The table below lists the mean nearest-neighbour distance, Grüneisen parameter, entropy at 298 K and bulk modulus of 15 crystals that contain yttrium, all calculated with PET-OMAD-S in UPET 0.3.1.

| crystal | mean nearest-neighbour distance (Å) | Grüneisen parameter at 300 K | entropy at 298 K (J/(K·mol of atoms)) | bulk modulus (GPa) |
|---|---|---|---|---|
| Y2AsP (P4/mmm) | 2.84 | 1.294 | 31.4 | 78.07 |
| YPO4 (I4_1/amd) | 1.68 | 0.825 | 15.8 | 142.81 |
| YSc3Ni4Bi4 (P-43m) | 2.68 | 1.721 | 35.1 | 94.00 |
| Y2O3 (P-3m1) | 2.26 | 2.014 | 21.2 | 147.41 |
| YPd3 (Cu3Au type) | 2.87 | 2.212 | 38.2 | 136.64 |
| YC2 (I4/mmm) | 1.68 | 1.552 | 19.3 | 120.67 |
| Y3Zn2Tl (P-3m1) | 3.04 | 1.433 | 44.3 | 60.84 |
| LiYTe2 (R-3m) | 3.00 | 1.291 | 40.4 | 29.77 |
| Y3GaN4 (P-4m2) | 2.16 | 0.420 | 21.6 | 120.63 |
| YScS2 (P4/mmm) | 2.66 | 1.626 | 27.8 | 98.71 |
| Y2PS (P4/mmm) | 2.76 | 1.262 | 28.2 | 94.26 |
| YZr3B8 (P6/mmm) | 2.06 | 1.318 | 13.1 | 210.79 |
| YScTa2O8 (P2) | 1.96 | 0.404 | 19.5 | 124.22 |
| YPb3 (Cu3Au type) | 3.40 | 2.278 | 54.2 | 53.35 |
| YGa (Cmcm) | 2.80 | 1.540 | 38.5 | 64.43 |

There is a tendency, rather than a strict rule, for a larger mean nearest-neighbour distance to accompany a higher entropy at 298 K. The trend does not hold for YZr3B8 and YC2. Although the mean nearest-neighbour distance of YZr3B8 is larger (2.06 Å against 1.68 Å), its entropy at 298 K of 13.1 J/(K·mol of atoms) is lower than the 19.3 J/(K·mol of atoms) of YC2. Of the crystals listed, YPb3 has the highest entropy at 298 K (54.2 J/(K·mol of atoms)) and YZr3B8 the lowest (13.1 J/(K·mol of atoms)).